## Computed ionisation energy and electron affinity for films that contain oxygen

This brief records the ionisation energy and electron affinity calculated for 12 films that contain oxygen. All values came from r2SCAN calculations run in VASP 6.6.1. The crystal structures had been relaxed with PBE before these calculations.

<table>
<tr><th>crystal</th><th>crystal structure</th><th>film</th><th>ionisation energy (eV)</th><th>electron affinity (eV)</th></tr>
<tr><td>KClO3(100)</td><td>Pnma</td><td>13.8 Å</td><td>6.80</td><td>0.983</td></tr>
<tr><td>Y2O3(0001)</td><td>P-3m1</td><td>17.7 Å</td><td>6.60</td><td>1.796</td></tr>
<tr><td>HfO2(100)</td><td>P4_2/nmc</td><td>10.8 Å</td><td>6.19</td><td>1.829</td></tr>
<tr><td>ScAlO3(100)</td><td>C2/m</td><td>12.5 Å</td><td>6.77</td><td>2.025</td></tr>
<tr><td>BaCeO2F2(11-20)</td><td>R3m</td><td>4.1 Å</td><td>5.37</td><td>2.998</td></tr>
<tr><td>HfSiO4(110)</td><td>I4_1/amd</td><td>7.0 Å</td><td>8.22</td><td>3.485</td></tr>
<tr><td>BaFe2P2O8(100)</td><td>P-1</td><td>8.1 Å</td><td>4.36</td><td>3.673</td></tr>
<tr><td>LaVO4(100)</td><td>I4_1/amd</td><td>7.5 Å</td><td>7.31</td><td>3.829</td></tr>
<tr><td>Al2O3(010)</td><td>Pnnm</td><td>19.4 Å</td><td>7.83</td><td>4.052</td></tr>
<tr><td>Ta2O5(110)</td><td>Cmmm</td><td>14.9 Å</td><td>6.77</td><td>4.059</td></tr>
<tr><td>PbSbAsO6(11-20)</td><td>P312</td><td>7.8 Å</td><td>7.57</td><td>4.659</td></tr>
<tr><td>ZnO(10-10)</td><td>wurtzite</td><td>11.4 Å</td><td>6.04</td><td>4.787</td></tr>
</table>

Sorting by the electron affinity did not bring the ionisation energy into any clear order here.